## Calculated degree of spin polarisation near the Fermi level, net spin moment per atom and Fermi velocity of crystals that contain iron

The table lists the degree of spin polarisation near the Fermi level, net spin moment per atom and Fermi velocity of 7 crystals that contain iron, calculated with optB88-vdW in VASP 6.6.1. Prior to the calculations, each structure was relaxed using PBEsol.

| crystal | degree of spin polarisation (%) | net moment per atom (μB) | mean Fermi velocity (×10⁵ m/s) |
|---|---|---|---|
| V2MnFe (P4/mmm) | 43 | 0.1 | 2.537 |
| CrFeAs2 (P-3m1) | 38 | 0.6 | 3.582 |
| CrFeSb2 (P-3m1) | 51 | 0.6 | 3.174 |
| CrFeBi2 (P-3m1) | 43 | 1.1 | 2.638 |
| FeNi (P4/mmm) | 29 | 1.6 | 4.353 |
| FeNi (CsCl type) | 83 | 1.7 | 2.457 |
| MnFe3 (P4/mmm) | 42 | 1.8 | 2.468 |

A higher Fermi velocity generally goes with a lower degree of spin polarisation near the Fermi level. An exception is CrFeSb2. With a higher Fermi velocity than MnFe3 (3.174 ×10⁵ m/s and 2.468 ×10⁵ m/s), it has the higher degree of spin polarisation near the Fermi level (51 % and 42 %). Replacing one element by the next member of its group lowers the Fermi velocity at each step: CrFeAs2 3.582 ×10⁵ m/s, CrFeSb2 3.174 ×10⁵ m/s, CrFeBi2 2.638 ×10⁵ m/s.